Calculations with PBE in VASP 6.6.1 gave the surface energy and band gap of 7 films with (010) faces that contain antimony, which are collected in the table.

| crystal | crystal structure | film | surface energy (J/m²) | band gap (eV) |
|---|---|---|---|---|
| Sn5Sb(010) | Cm | 12.1 Å | 0.3 | 0.0 |
| CaSb2(010) | P2_1/m | 4.3 Å | 0.5 | 0.0 |
| BaSb2(010) | C2/m | 7.7 Å | 0.3 | 0.0 |
| Ga2SbAs(010) | Pmc2_1 | 14.6 Å | 0.4 | 0.2 |
| Ga3Sb2P(010) | Imm2 | 12.7 Å | 0.4 | 0.2 |
| CuSbSe2(010) | Pnma | 8.1 Å | 0.2 | 0.4 |
| Al3SbAs2(010) | Imm2 | 18.8 Å | 0.7 | 0.6 |

A plot of the band gap against the surface energy for these crystals would show no clear trend. Of all entries, Al3SbAs2(010) has the highest surface energy (0.7 J/m²) and CuSbSe2(010) the lowest (0.2 J/m²).